### Computed values: band gap and surface energy of films with (11-20) faces

Below you will find 9 films with (11-20) faces. Their band gap and surface energy were calculated with PBEsol, and the unnamed code was the program used.

| crystal | crystal structure | film | band gap (eV) | surface energy (J/m²) |
|---|---|---|---|---|
| Zr2S(11-20) | CdI2 type | 7.0 Å | 0.0 | 1.8 |
| YAl2Si2(11-20) | P-3m1 | 6.3 Å | 0.0 | 1.2 |
| RuO3(11-20) | P6_322 | 4.7 Å | 0.0 | 0.8 |
| Zr2TaSiC4(11-20) | P3m1 | 5.1 Å | 0.0 | 1.8 |
| AlInSbAs(11-20) | P3m1 | 6.5 Å | 0.7 | 0.5 |
| ZnCdSe2(11-20) | R3m | 4.1 Å | 2.1 | 0.3 |
| Mg2Zn2SeS3(11-20) | P3m1 | 7.9 Å | 2.6 | 0.5 |
| NiTe(11-20) | NiAs type | 6.0 Å | 0.0 | 0.7 |
| ZrHfCN(11-20) | R3m | 8.1 Å | 0.0 | 3.3 |

A quick scan shows that the surface energy ranges from 0.3 J/m² for ZnCdSe2(11-20) up to 3.3 J/m² for ZrHfCN(11-20). One trend stands out: when the surface energy is higher, the band gap is in most cases smaller. Looking closely, Mg2Zn2SeS3(11-20) and ZnCdSe2(11-20) do not fit the pattern. The surface energy is 0.5 J/m² for Mg2Zn2SeS3(11-20) and 0.3 J/m² for ZnCdSe2(11-20), while the band gap is 2.6 eV for Mg2Zn2SeS3(11-20) and 2.1 eV for ZnCdSe2(11-20), so the band gap of Mg2Zn2SeS3(11-20) is larger. Splitting the table into two groups helps. Those that contain zirconium, 3 crystals in all, average 2.3 J/m² in surface energy, compared with 0.7 J/m² for the rest.